## Table of outward shift of the neighbours, defect formation energy and maximum shift of a host atom for point defects in crystals that contain silicon

This memo reports outward shift of the neighbours, defect formation energy and maximum shift of a host atom for 12 point defects in crystals that contain silicon. All values come from MACE-MPA-0 calculations in MACE.

```
crystal     crystal structure                                                                                         defect  mean outward shift of neighbours (Å)  defect formation energy (eV)  max. shift of a host atom (Å)
TiSiO4                  P-6m2                                                     O vacancy (next to 2 Si), cell of 35 atoms                                 −0.41                           5.5                           0.41
Si2Ge4SnPb                I-4                                                                   Pb vacancy, cell of 31 atoms                                 −0.38                           1.3                           0.39
SiGe                     Amm2  Ge vacancy (next to 2 Ge and 2 Si), −1.2% biaxial strain in the (100) plane, cell of 31 atoms                                 −0.30                           2.3                           0.38
MoSi4C5                  P3m1                                                      C vacancy (site 5 of 5), cell of 39 atoms                                 −0.23                           0.8                           0.23
SiGe5N8                  R-3m                                                     N vacancy (next to 4 Ge), cell of 27 atoms                                 −0.05                           2.3                           0.20
Na4SiO4                   P-1                                                     Na vacancy (site 1 of 4), cell of 35 atoms                                  0.12                           2.6                           0.18
W2Si3Ge                  Amm2                                                                   Ge vacancy, cell of 35 atoms                                 −0.03                           1.2                           0.13
Si14SnC                 P-42m                                                     Si vacancy (site 2 of 5), cell of 31 atoms                                  0.06                           2.1                           0.09
Si3GeO8                  Immm                                              Ge-on-Si antisite (site 2 of 2), cell of 36 atoms                                  0.07                           3.1                           0.09
Si4SnC5                 I-4m2                                                      C vacancy (site 1 of 3), cell of 49 atoms                                 −0.06                           3.3                           0.06
Si5Ge3                   Pmm2                                              Si-on-Ge antisite (site 2 of 3), cell of 32 atoms                                 −0.04                           0.0                           0.05
W2MoSi6                  C222                                                             Mo-on-W antisite, cell of 36 atoms                                  0.00                          −0.5                           0.01
```

At 0.12 Å, the outward shift of the neighbours of the Na vacancy in Na4SiO4 is the largest in the set. The O vacancy in TiSiO4 has the smallest, −0.41 Å. A larger outward shift of the neighbours usually goes with a smaller maximum shift of a host atom in this set. One exception is the Na vacancy in Na4SiO4 compared with the Si-on-Ge antisite in Si5Ge3. Its outward shift of the neighbours is larger (0.12 Å against −0.04 Å), while its maximum shift of a host atom is larger (0.18 Å against 0.05 Å).

We treat the defects as neutral and take their energies for atoms exchanged with the pure elements.